Below are 11 films that contain silver with their work function and density of states near the Fermi level. The values were calculated with r2SCAN+SOC, using the unnamed code. The geometries come from a prior relaxation with PBEsol.

```
crystal,crystal structure,film,work function (eV),DOS within 0.2 eV of the Fermi level (states/eV per atom)
Li4Ag2PbBi(11-20),R3m,4.7 Å,3.699,0.242
Li4InAg2Bi(11-20),R3m,11.6 Å,3.791,0.272
CuAg2Sn(100),P2_1/m,14.6 Å,4.383,0.275
Al2CuAg(11-20),P-6m2,8.5 Å,4.201,0.324
In4CuAg(110),Cmme,9.4 Å,4.135,0.397
ThCuAgGe2(100),–,"8 Å, Ag at the surface",4.377,0.500
ThAg2SnP2O2(100),–,"8 Å, Sn at the surface",4.954,0.554
AgMo(010),P2_1/m,6.1 Å,4.459,0.788
LaAg2(110),Imma,8.0 Å,3.261,0.836
Ti2CuAg(110),P4mm,6.7 Å,4.343,1.021
AcLaAg2(111),–,"9 Å, Ag at the surface",3.012,1.165
```

For this set, the density of states near the Fermi level and the work function appear unrelated. The work function ranges from 3.012 eV for AcLaAg2(111) to 4.954 eV for ThAg2SnP2O2(100).